# Lattice parameter a and formation energy in a set of crystals of space group Pm

Here I have collected lattice parameter a and formation energy for 8 crystals of space group Pm. All values were calculated with PW91, using GPAW.

```
crystal,a (Å),formation energy (eV/atom)
Ga6Sb3AsP2,7.24,-0.23
Ga5InSb3P3,7.28,-0.23
Ga5InSb2AsP3,7.18,-0.27
Ga5InSbAs2P3,7.10,-0.30
Ga5InAs3P3,7.00,-0.35
Al4Sb2AsP,5.88,-0.37
LiSbSeS,5.73,-0.65
KScHfSnO6,5.12,-2.56
```

On the whole, the lattice parameter a rises with the formation energy: where the formation energy is higher, the lattice parameter a is mostly larger too. Ga5InSb3P3 has the largest lattice parameter a here, at 7.28 Å, and KScHfSnO6 the smallest, at 5.12 Å.